Ionisation energy, mean nearest-neighbour distance and surface energy across films with (110) faces

We calculate the ionisation energy, mean nearest-neighbour distance and surface energy of 9 films with (110) faces with PBEsol in GPAW and collect the values in the table below.

<table>
<tr><th>crystal</th><th>crystal structure</th><th>film</th><th>ionisation energy (eV)</th><th>mean nearest-neighbour distance (Å)</th><th>surface energy (J/m²)</th></tr>
<tr><td>GeO2(110)</td><td>rutile</td><td>6.3 Å</td><td>8.09</td><td>1.834</td><td>0.9</td></tr>
<tr><td>AlAs(110)</td><td>zinc blende</td><td>14.2 Å</td><td>5.35</td><td>2.447</td><td>0.8</td></tr>
<tr><td>AlSb(110)</td><td>zinc blende</td><td>10.9 Å</td><td>4.88</td><td>2.651</td><td>0.6</td></tr>
<tr><td>NaC(110)</td><td>I4_1/acd</td><td>7.1 Å</td><td>4.93</td><td>1.887</td><td>0.5</td></tr>
<tr><td>ZnSe(110)</td><td>zinc blende</td><td>17.9 Å</td><td>5.65</td><td>2.415</td><td>0.4</td></tr>
<tr><td>CdSe(110)</td><td>zinc blende</td><td>6.4 Å</td><td>5.62</td><td>2.585</td><td>0.4</td></tr>
<tr><td>CdTe(110)</td><td>zinc blende</td><td>18.4 Å</td><td>5.23</td><td>2.775</td><td>0.3</td></tr>
<tr><td>Pb2SeS(110)</td><td>P4/mmm</td><td>12.0 Å</td><td>4.41</td><td>2.774</td><td>0.2</td></tr>
<tr><td>LiAgCl2(110)</td><td>P4/mmm</td><td>13.3 Å</td><td>4.84</td><td>2.598</td><td>0.2</td></tr>
</table>

A higher ionisation energy tends to go with a smaller mean nearest-neighbour distance. Compare CdSe(110) with NaC(110): CdSe(110) has the higher ionisation energy (5.62 eV versus 4.93 eV) but the larger mean nearest-neighbour distance (2.585 Å versus 1.887 Å). The tendency fails again for CdTe(110) against LiAgCl2(110). With 5.23 eV, CdTe(110) has a higher ionisation energy than LiAgCl2(110) with 4.84 eV, while its mean nearest-neighbour distance, 2.775 Å, is larger than the 2.598 Å of LiAgCl2(110). The ionisation energy ranges from 4.41 eV for Pb2SeS(110) to 8.09 eV for GeO2(110). AlSb(110) and NaC(110) have nearly the same ionisation energy (4.88 eV and 4.93 eV) but clearly different mean nearest-neighbour distances (2.651 Å and 1.887 Å).